This table presents the Fermi velocity and degree of spin polarisation near the Fermi level of 12 crystals of four elements. The values were computed with LAK using VASP. The crystal structures used in these calculations had previously been relaxed with PBEsol. Unlike the other columns, the mean atomic mass is determined by the formula alone and was not calculated.

| crystal | mean Fermi velocity (×10⁵ m/s) | mean atomic mass (u) | degree of spin polarisation (%) |
|---|---|---|---|
| VCuSeS (Pmm2) | 2.987 | 56.4 | 100 |
| HfCrNO (R3m) | 3.045 | 65.1 | 98 |
| MnCrTeS (P3m1) | 3.211 | 66.6 | 90 |
| CrCdTeS (P3m1) | 3.652 | 81.0 | 39 |
| TiCrCN (R3m) | 4.031 | 31.5 | 48 |
| FeCoCuPd (Pmmm) | 4.112 | 71.2 | 58 |
| AlCoNiCu (I-4m2) | 4.940 | 52.0 | 49 |
| FeCoNiPt (Pmmm) | 5.077 | 92.1 | 37 |
| FeCoPdRh (Pmmm) | 5.095 | 81.0 | 47 |
| FeNiPdRh (Pmmm) | 5.599 | 81.0 | 29 |
| CoNiPtRu (Pmmm) | 5.660 | 103.4 | 14 |
| CoCuAgSn (F-43m) | 8.519 | 87.3 | 17 |

A higher Fermi velocity is usually accompanied by a lower degree of spin polarisation near the Fermi level in this table. Not every crystal fits. AlCoNiCu has a higher Fermi velocity than CrCdTeS (4.940 ×10⁵ m/s against 3.652 ×10⁵ m/s), but a higher degree of spin polarisation near the Fermi level (49 % against 39 %).